Density and volume per atom for a set of crystals that contain ruthenium

The density and volume per atom of 8 crystals that contain ruthenium were calculated with the unnamed code at the PBE level and are collected in the table. The mean atomic mass is not a calculated result but follows from the formula.

| crystal | structure | density (g/cm³) | mean atomic mass (u) | volume per atom (Å³) |
|---|---|---|---|---|
| Co3Ru2Si5 | P4/mmm | 7.5 | 51.9 | 11.6 |
| Cu5Rh8RuOs2 | P1 | 12.5 | 101.4 | 13.5 |
| TaRu2 | P-62m | 13.9 | 127.7 | 15.2 |
| RuBi | P2_13 | 13.0 | 155.0 | 19.9 |
| Na2Ru | Cmmm | 3.7 | 49.0 | 21.9 |
| Ti2Al3Ru | Cmmm | 3.5 | 46.3 | 22.0 |
| In4Ru | P6/mmm | 7.8 | 112.1 | 24.0 |
| Li2Ru | Pn-3m | 2.4 | 38.3 | 26.6 |

TaRu2 has the highest density in the table (13.9 g/cm³), and Li2Ru the lowest density (2.4 g/cm³). The density generally follows the mean atomic mass: where one is higher, the other is usually higher. The tendency does not hold for RuBi against TaRu2: the mean atomic mass is higher for RuBi (155.0 u against 127.7 u), whereas its density is lower (13.0 g/cm³ against 13.9 g/cm³). Although its atoms are heavier, RuBi is the less dense of the two. Its volume per atom is 19.9 Å³, against 15.2 Å³ for TaRu2.